The band gap, density and mean nearest-neighbour distance of crystals that contain aluminium from calculation

Gathered in the table are 7 crystals that contain aluminium, together with their band gap, density and mean nearest-neighbour distance as calculated with VASP using r2SCAN0.

| crystal | structure | band gap (eV) | density (g/cm³) | mean nearest-neighbour distance (Å) |
|---|---|---|---|---|
| AlN | zinc blende | 5.713 | 3.32 | 1.881 |
| Mg2Al3GaO8 | R-3m | 7.782 | 4.10 | 1.915 |
| ScAl3N4 | P-43m | 5.534 | 3.36 | 1.925 |
| Sc3AlN4 | P-43m | 4.757 | 3.39 | 1.996 |
| AlInAsP | P3m1 | 2.610 | 4.32 | 2.465 |
| AlInSbAs | P3m1 | 1.507 | 4.97 | 2.547 |
| AlCuTe2 | I-42d | 3.186 | 5.27 | 2.600 |

The data suggest that the mean nearest-neighbour distance is generally larger in crystals whose density is higher. A counterexample is provided by Mg2Al3GaO8, whose density is higher than that of ScAl3N4 (4.10 g/cm³ against 3.36 g/cm³) while its mean nearest-neighbour distance is smaller (1.915 Å against 1.925 Å). Of the crystals in the table, AlCuTe2 has the largest mean nearest-neighbour distance, at 2.600 Å, while AlN has the smallest, at 1.881 Å.